**Calculated elastic constant C44, Young's modulus and elastic constant C12 for crystals that contain fluorine**

Below are elastic constant C44, Young's modulus and elastic constant C12 of 6 crystals that contain fluorine. All values were calculated with PET-OMat-S+D3(BJ) using UPET 0.3.1.

| crystal | structure | C44 (GPa) | Young's modulus (GPa) | C12 (GPa) |
|---|---|---|---|---|
| AlF3 | R-3c | 78.2 | 121.99 | −43 |
| Li2TiF6 | P4_2/mnm | 30.4 | 81.13 | 49 |
| KMnF3 | cubic perovskite | 23.5 | 76.89 | 37 |
| AsF5 | I4/m | 11.8 | 31.74 | 8 |
| CsF | rock salt | 7.7 | 27.68 | 12 |
| K2InAgF6 | Fm-3m | 3.8 | 25.23 | 30 |

Of all entries, AlF3 reaches the highest Young's modulus (121.99 GPa), while K2InAgF6 has the lowest (25.23 GPa). Ranking by elastic constant C44 reproduces the ranking by Young's modulus exactly.